The table collects calculated band gaps for 9 crystals that contain tungsten. The method was HSE06, and the program VASP. All structures had first been relaxed with rev-vdW-DF2, and the calculations were then done on them. Unlike the other columns, the mean atomic mass was not calculated but taken from the formula.

```
crystal,mean atomic mass (u),band gap (eV)
WS2 (P6_3/mmc),82.7,1.58
TiW2Se3S3 (P3m1),83.2,0.00
WMo3Te6Se2 (P3m1),116.3,0.63
W2Mo2Te5Se3 (P3m1),119.5,0.98
WSe3 (P4/mbm),105.2,0.84
W3MoSe6S2 (P3m1),98.8,0.98
WMo3Te8 (Pmm2),124.4,1.18
W3MoSe8 (Pmm2),106.6,1.43
WSn2Se3S3 (P3m1),83.8,0.00
```

The mean atomic mass of WS2 (82.7 u) is close to that of TiW2Se3S3 (83.2 u). Their band gap, however, differs clearly: 1.58 eV against 0.00 eV. There is no obvious connection here between mean atomic mass and band gap.